Crystals of space group P6_3/mmc that contain oxygen, calculated band gaps

The table below lists the band gaps of 7 crystals of space group P6_3/mmc that contain oxygen, calculated with AM05 in SIESTA. All calculations used structures previously relaxed at the PBEsol level. No calculation was needed for the mean atomic mass, which followed from the formula.

```
crystal    mean atomic mass (u)  band gap (eV)
BaCoO3                       49          0.000
BaMnO3                       48          0.000
GaInO3                       47          1.470
K3Mo2IO7                     42          2.669
K3Mo2BrO7                    39          2.963
AlInO3                       38          2.274
K3Mo2ClO7                    35          3.156
```

Crystals with a higher mean atomic mass generally had a smaller band gap. K3Mo2IO7 and AlInO3 went against this trend. K3Mo2IO7 had the higher mean atomic mass of the two (42 u against 38 u), yet its band gap was larger: 2.669 eV against 2.274 eV. Of the entries, 3 contain potassium. Their mean band gap was 2.929 eV, against 0.936 eV for the others. In the series K3Mo2ClO7 3.156 eV, K3Mo2BrO7 2.963 eV, K3Mo2IO7 2.669 eV, where one element moved down a group, the band gap fell at each step.